For 6 crystals that contain cobalt, the table gives the maximum atomic spin moment, density of states near the Fermi level and degree of spin polarisation near the Fermi level as we calculate them with r2SCAN, using VASP. The crystal structures come from an earlier relaxation with rev-vdW-DF2. We add the mean atomic mass from the formula. It is not a result of the calculations.

| crystal | structure | mean atomic mass (u) | max. spin moment of an atom (μB) | DOS within 0.2 eV of the Fermi level (states/eV per atom) | degree of spin polarisation (%) |
|---|---|---|---|---|---|
| CoIrAs2O6 | P4mm | 49.70 | 2.432 | 0.272 | 18.01 |
| CoIrBi2O6 | P4mm | 76.51 | 2.702 | 0.387 | 70.74 |
| CoRuSb2O6 | P4mm | 49.95 | 2.740 | 0.456 | 60.92 |
| CoNiN2Cl2 | Amm2 | 36.09 | 1.560 | 0.508 | 2.76 |
| CoIrSb2O6 | P4mm | 59.07 | 2.702 | 0.543 | 68.92 |
| CrTl2Co3Se4 | P-4m2 | 95.34 | 3.008 | 0.803 | 18.28 |

Crystals with a higher mean atomic mass mostly have a larger maximum atomic spin moment as well. CoIrBi2O6 and CoRuSb2O6 go against this tendency: CoIrBi2O6 has the higher mean atomic mass (76.51 u against 49.95 u), yet its maximum atomic spin moment is smaller, 2.702 μB against 2.740 μB. The maximum atomic spin moment ranges from 1.560 μB for CoNiN2Cl2 to 3.008 μB for CrTl2Co3Se4.

Calculations of this kind do not show whether all of these crystals can be made, and some exist only on paper.